We calculated the densities of states near the Fermi level of 10 crystals of space group P-6m2 with r2SCAN+D3(BJ)-ATM in the unnamed plane-wave code, and the table collects the results. The formula alone fixes the mean atomic mass, so this column is not a calculated result.

```
crystal    mean atomic mass (u)  DOS within 0.2 eV of the Fermi level (states/eV per atom)
NbWO4                        57                                                       0.41
AlCu2Ag                      65                                                       0.35
Nb2SeS                       74                                                       0.69
Ta2SeS                      118                                                       0.61
ZnSnN2                       53                                                       0.23
NbMoS4                       53                                                       0.43
In2CuSnO6                    51                                                       0.09
ZnSiN2                       30                                                       0.26
NbWS4                        67                                                       0.42
RuWO4                        58                                                       0.32
```

Of all entries, Nb2SeS has the highest density of states near the Fermi level (0.69 states/eV per atom) and In2CuSnO6 has the lowest (0.09 states/eV per atom). A higher mean atomic mass tends to go with a higher density of states near the Fermi level in this table. The tendency does not hold for AlCu2Ag and NbMoS4. Although AlCu2Ag has the higher mean atomic mass, 65 u compared with 53 u, its density of states near the Fermi level of 0.35 states/eV per atom is lower than the 0.43 states/eV per atom of NbMoS4. The 4 crystals that contain sulfur have a mean density of states near the Fermi level of 0.54 states/eV per atom, the others one of 0.28 states/eV per atom.